The density, volume per atom, maximum zone-centre phonon frequency without LO shift and formation energy shown here for 13 crystals of space group I4/mmm that contain platinum come from PET-OMat-S calculations run in UPET 0.3.1.

| crystal | density (g/cm³) | volume per atom (Å³) | max. phonon at Γ, no LO shift (cm⁻¹) | formation energy (eV/atom) |
|---|---|---|---|---|
| BaPt2B2 | 10.01 | 18.21 | 751 | -0.3356 |
| Ti2AlPt | 8.39 | 15.73 | 333 | -0.6873 |
| V8Pt | 8.17 | 13.61 | 320 | -0.1984 |
| TaAl2Pt | 11.19 | 15.95 | 315 | -0.3109 |
| Fe4Ni3Pt | 10.32 | 11.96 | 293 | -0.1041 |
| Fe2NiPt | 12.87 | 11.79 | 268 | -0.1620 |
| Mn4Pt5 | 14.61 | 15.10 | 253 | -0.3083 |
| MnPt4 | 18.25 | 15.20 | 245 | -0.2015 |
| Co2NiPt | 12.68 | 12.16 | 241 | -0.0710 |
| Fe2NiPt5 | 16.60 | 14.33 | 216 | -0.2087 |
| YPt2Sn2 | 10.51 | 22.64 | 213 | -0.6279 |
| Co4Pt5 | 16.28 | 13.73 | 202 | -0.0805 |
| Pt5Ir4 | 21.32 | 15.09 | 165 | 0.0727 |

In most cases, the crystals whose maximum zone-centre phonon frequency without LO shift is higher have a lower density. Mn4Pt5 and YPt2Sn2 go against this tendency. The maximum zone-centre phonon frequency without LO shift of Mn4Pt5 is higher (253 cm⁻¹ against 213 cm⁻¹), but its density is higher (14.61 g/cm³ against 10.51 g/cm³). For MnPt4, maximum zone-centre phonon frequency without LO shift is 245 cm⁻¹ and density is 18.25 g/cm³. For Co2NiPt, maximum zone-centre phonon frequency without LO shift is nearly the same at 241 cm⁻¹, while density is clearly different at 12.68 g/cm³. With 21.32 g/cm³, Pt5Ir4 has the highest density listed, while V8Pt has the lowest at 8.17 g/cm³.